### Volume per atom and formation energy across crystals that contain indium

I ran MACE-MPA-0+D3(BJ) calculations in MACE 0.3.16 for 10 crystals that contain indium, and the table collects their volume per atom and formation energy. The mean atomic mass is not a calculated result. It follows from the formula.

<table>
<tr><th>crystal</th><th>structure</th><th>volume per atom (Å³)</th><th>mean atomic mass (u)</th><th>formation energy (eV/atom)</th></tr>
<tr><td>Lu2InSbO6</td><td>R3</td><td>13.6</td><td>68</td><td>-2.704</td></tr>
<tr><td>TaNbIn2O8</td><td>P2</td><td>12.4</td><td>53</td><td>-2.475</td></tr>
<tr><td>NbInO4</td><td>Pban</td><td>11.6</td><td>45</td><td>-2.301</td></tr>
<tr><td>Ga3InO6</td><td>R3</td><td>10.5</td><td>42</td><td>-1.991</td></tr>
<tr><td>Zn3AlInO6</td><td>R3m</td><td>12.1</td><td>39</td><td>-1.778</td></tr>
<tr><td>Sc3InN4</td><td>Pmmm</td><td>11.5</td><td>38</td><td>-1.545</td></tr>
<tr><td>Y5Sc3In4N12</td><td>I-4m2</td><td>13.1</td><td>50</td><td>-1.218</td></tr>
<tr><td>InAlN2</td><td>P-4m2</td><td>12.7</td><td>42</td><td>-0.745</td></tr>
<tr><td>In2Se2S</td><td>P3m1</td><td>24.9</td><td>84</td><td>-0.567</td></tr>
<tr><td>In3Sb3Te8Se</td><td>Cm</td><td>30.2</td><td>121</td><td>-0.230</td></tr>
</table>

Crystals with a larger volume per atom mostly have a higher mean atomic mass as well, though not in every case. One exception is Zn3AlInO6: its volume per atom is larger than that of Ga3InO6 (12.1 Å³ against 10.5 Å³), yet its mean atomic mass is lower (39 u against 42 u).